Debye temperature and elastic constant C13 across crystals that contain rhodium

The following table gives Debye temperature and elastic constant C13 for 13 crystals that contain rhodium. The values were obtained from MACE-MPA-0 calculations performed with MACE 0.3.16.

| crystal | elastic Debye temperature (K) | C13 (GPa) |
|---|---|---|
| PtRh5B6 (R32) | 468.0 | 237.4 |
| TaCo2Rh (P4/mmm) | 455.2 | 193.8 |
| NiRh2 (I4/mmm) | 446.8 | 193.2 |
| HfAlCoRh (P4mm) | 311.2 | 172.7 |
| AlRhRu (P3m1) | 462.4 | 151.1 |
| Al4NiRhMo2 (R-3m) | 385.6 | 116.3 |
| AlCuRh (P3m1) | 369.7 | 94.8 |
| MgRh4O8 (R3m) | 321.3 | 85.0 |
| Zr2AuRhSn2 (R3m) | 275.6 | 79.0 |
| SrCaRh3O8 (R3m) | 351.3 | 73.5 |
| LaInRh2Sb (I4mm) | 189.4 | 69.2 |
| Li4HgRh2Pb (R3m) | 191.7 | 39.3 |
| Li4MgRh2Pb (R3m) | 243.5 | 26.1 |

Crystals with a higher Debye temperature tend to have a higher elastic constant C13 as well. AlCuRh and HfAlCoRh run against this tendency. The Debye temperature of AlCuRh is higher (369.7 K against 311.2 K), yet its elastic constant C13 is lower (94.8 GPa against 172.7 GPa).

Of all entries, the elastic constant C13 is highest for PtRh5B6, at 237.4 GPa, and lowest for Li4MgRh2Pb, at 26.1 GPa. A close agreement in Debye temperature between PtRh5B6 (468.0 K) and AlRhRu (462.4 K) is not reflected in their elastic constant C13, which is 237.4 GPa for PtRh5B6 and 151.1 GPa for AlRhRu.